Results for crystals of space group Imm2: band gap and maximum zone-centre phonon frequency without LO shift

The table lists the band gap and maximum zone-centre phonon frequency without LO shift of 8 crystals of space group Imm2. All values come from calculations with PBEsol in VASP 6.6.1. The calculations leave open whether all of these crystals can be made, and some of them exist only on paper.

```
crystal    band gap (eV)  max. phonon at Γ, no LO shift (cm⁻¹)
Si2Sn               0.19                                 464.2
GaSb2As2P           0.00                                 320.5
AgNO2               1.17                                1292.5
TaNbAsP             0.00                                 382.9
SiGe2               0.43                                 401.9
Hf4NbC3N2           0.00                                 641.8
MgZrAl2O6           3.58                                 760.0
GaSb2AsP2           0.00                                 230.9
```

No crystal here exceeds AgNO2 in maximum zone-centre phonon frequency without LO shift (1292.5 cm⁻¹), and none falls below GaSb2AsP2 (230.9 cm⁻¹). The table shows a tendency for the band gap to be larger when the maximum zone-centre phonon frequency without LO shift is higher. Compared with SiGe2, Hf4NbC3N2 has a higher maximum zone-centre phonon frequency without LO shift (641.8 cm⁻¹ against 401.9 cm⁻¹) and still a band gap that is smaller (0.00 eV against 0.43 eV). The 3 crystals that contain phosphorus have a mean maximum zone-centre phonon frequency without LO shift of 311.4 cm⁻¹, the others a mean of 712.1 cm⁻¹.